## Calculated volume per atom, elastic constant C12 and transverse speed of sound of crystals that contain tantalum

This report covers 9 crystals that contain tantalum. Their volume per atom, elastic constant C12 and transverse speed of sound were obtained from optB88-vdW calculations carried out in CP2K and are given in the following table. It should be stated that the mean atomic mass follows from the formula alone and is not a calculated quantity.

```
crystal,volume per atom (Å³),C12 (GPa),transverse speed of sound (km/s),mean atomic mass (u)
LiTaTe2 (P6_3/mmc),23.2,34,2.10,110.8
LiTaSe2 (P6_3/mmc),18.4,42,2.53,86.5
TaAs (I4_1md),17.8,145,2.73,127.9
TaN (rock salt),10.7,139,2.74,97.5
TaAs (WC type),17.8,98,2.94,127.9
TaP (WC type),16.0,116,3.37,106.0
TaN (NiAs type),10.8,271,3.69,97.5
TaNbC2 (P4/mmm),11.3,224,4.28,74.5
TiTaC2 (P4/mmm),10.7,181,4.67,63.2
```

Among all entries, the elastic constant C12 is highest for TaN (NiAs type), with 271 GPa, and lowest for LiTaTe2, with 34 GPa. The table shows a tendency for transverse speed of sound and elastic constant C12 to increase together, though not without exceptions. TaAs (WC type) and TaAs (I4_1md) form an exception: the higher transverse speed of sound belongs to TaAs (WC type) (2.94 km/s, compared with 2.73 km/s), whereas its elastic constant C12 (98 GPa) is lower than that of TaAs (I4_1md) (145 GPa).